Calculated values of density of states near the Fermi level and surface energy are given for 12 films with (100) faces. The calculations used PBEsol in GPAW 26.7.0.

\begin{tabular}{lrrrr}
\hline
crystal & crystal structure & film & DOS within 0.2 eV of the Fermi level (states/eV per atom) & surface energy (J/m²) \\
\hline
Rh5Ru(100) & C2/m & 22.7 Å & 1.2 & 2.66 \\
Ti2Ni2SiGe(100) & Pmn2\_1 & 3.7 Å & 0.9 & 2.26 \\
In2Ni3Au(100) & I4mm & 7.8 Å & 0.7 & 1.31 \\
Al3NiRu2(100) & Cmmm & 8.2 Å & 0.7 & 2.52 \\
MoSi2(100) & I4/mmm & 8.0 Å & 0.6 & 2.93 \\
LiMnAs(100) & P4/nmm & 5.7 Å & 0.5 & 0.83 \\
ScVB2(100) & Pmn2\_1 & 6.1 Å & 0.5 & 2.79 \\
Al6Ga(100) & C2/m & 14.1 Å & 0.4 & 1.04 \\
NiPdSi2(100) & Pmn2\_1 & 8.5 Å & 0.4 & 1.82 \\
AlGa(100) & Cmmm & 14.2 Å & 0.4 & 0.81 \\
LaC2(100) & I4/mmm & 3.9 Å & 0.3 & 1.01 \\
SrCuPbO3(100) & Imm2 & 7.0 Å & 0.1 & 0.58 \\
\hline
\end{tabular}

The density of states near the Fermi level and the surface energy broadly move together: crystals with a higher density of states near the Fermi level generally have a higher surface energy. Compare Ti2Ni2SiGe(100) with MoSi2(100): the density of states near the Fermi level is 0.9 states/eV per atom against 0.6 states/eV per atom, so higher for Ti2Ni2SiGe(100), while the surface energy of Ti2Ni2SiGe(100) is lower, 2.26 J/m² against 2.93 J/m². The density of states near the Fermi level of Rh5Ru(100) is the highest in the table, at 1.2 states/eV per atom, and that of SrCuPbO3(100) the lowest, at 0.1 states/eV per atom.